Listed below are the density of states near the Fermi level and defect formation energy of 9 point defects in crystals that contain phosphorus. The values were calculated with Quantum ESPRESSO at the PBEsol level.

| crystal | crystal structure | defect | DOS within 0.4 eV of the Fermi level (states/eV per atom) | defect formation energy (eV) |
|---|---|---|---|---|
| CaCo2P2 | I4/mmm | Ca vacancy, cell of 24 atoms | 0.67 | 3.2 |
| NiMoP | P-62m | P-on-Mo antisite, cell of 27 atoms | 0.57 | 2.2 |
| ScAl2P3 | P-6m2 | Al vacancy, cell of 23 atoms | 0.49 | 3.2 |
| GaP | rock salt | Ga vacancy, cell of 31 atoms | 0.46 | 1.7 |
| RbTiPBr2 | P-6m2 | Ti-on-P antisite, cell of 35 atoms | 0.43 | 2.7 |
| TaWMoP3 | P3m1 | W vacancy, cell of 23 atoms | 0.39 | 2.2 |
| GeP3 | R-3m | Ge-on-P antisite, cell of 32 atoms | 0.22 | 0.3 |
| AlGaSbP | R3m | Al-on-P antisite, cell of 28 atoms | 0.21 | 2.0 |
| In2PN | R3m | H interstitial, cell of 29 atoms | 0.11 | −0.4 |

A higher defect formation energy is generally accompanied by a higher density of states near the Fermi level, although the trend is not strict. An exception is provided by the W vacancy in TaWMoP3 and the Ga vacancy in GaP: the W vacancy in TaWMoP3 has the higher defect formation energy (2.2 eV against 1.7 eV), yet its density of states near the Fermi level is lower (0.39 states/eV per atom against 0.46 states/eV per atom).

Neutral defects are considered, with energies referenced to the pure elements as the source and sink of atoms.